## A comparison of band gap and in-plane Young's modulus for sheets that contain selenium

Using PBEsol in GPAW, the band gap and in-plane Young's modulus were calculated for 7 sheets that contain selenium, and these values make up the table below.

```
crystal       band gap (eV)  in-plane Young's modulus (N/m)
Ga6Te5Se              1.632                              60
Al2Ga2TeSeS2          1.259                              69
Ga6Te3Se2S            1.150                              65
Al3GaTeSeS2           1.089                              71
GaAgSeS               0.000                              23
Nb2SeS3               0.000                              92
SnTeSe                0.000                              47
```

The in-plane Young's modulus does not follow the band gap in any obvious pattern across this set of crystals.